The density of states near the Fermi level and distance to the site's neighbours of point defects in crystals that contain carbon

We calculated the density of states near the Fermi level and distance to the site's neighbours of 16 point defects in crystals that contain carbon. The calculations used PBE and were run in VASP.

```
crystal     crystal structure                      defect  DOS within 0.4 eV of the Fermi level (states/eV per atom)  mean distance to neighbours (Å)
Zr4C3N                   R-3m                     16.7% B                                                      0.208                             2.41
Zr2HfCN2                 P3m1  Ti-doped, cell of 24 atoms                                                      0.311                             2.27
Si4C                     C2/m                     12.5% P                                                      0.302                             1.83
ZrTaC2                   R-3m  Ti-doped, cell of 28 atoms                                                      0.277                             2.24
LaB4C2                   Amm2  Zr-doped, cell of 28 atoms                                                      0.200                             3.01
HfNbCN                    R3m  Ti-doped, cell of 28 atoms                                                      0.323                             2.22
V2CN                   P4/mmm                       25% B                                                      0.620                             2.14
HfC                 rock salt  Sc-doped, cell of 32 atoms                                                      0.154                             2.34
Si2GeC                    R3m  Sb-doped, cell of 28 atoms                                                      0.230                             2.57
NbAlMoC                 P-6m2                    12.5% Cd                                                      0.487                             3.01
VMnAlC                  P-6m2                    12.5% Sn                                                      0.758                             2.81
YCI                         –               25% Cl, sheet                                                      0.274                             1.98
ZrTiC2                   R-3m                     7.14% P                                                      0.188                             2.43
Hf3TaC2N2                R-3m  Ti-doped, cell of 32 atoms                                                      0.305                             2.24
Zr2Hf2CN3                 R3m   O-doped, cell of 32 atoms                                                      0.283                             2.36
Ti3Al2W3C4              P-3m1                    16.7% Zr                                                      0.410                             2.32
```

The highest density of states near the Fermi level belongs to VMnAlC with 12.5% Sn, at 0.758 states/eV per atom. The lowest belongs to Sc-doped HfC, at 0.154 states/eV per atom. In this table, the distance to the site's neighbours and the density of states near the Fermi level show no clear relation. The mean density of states near the Fermi level is 0.552 states/eV per atom for the 3 crystals that contain aluminium, and 0.283 states/eV per atom for the others.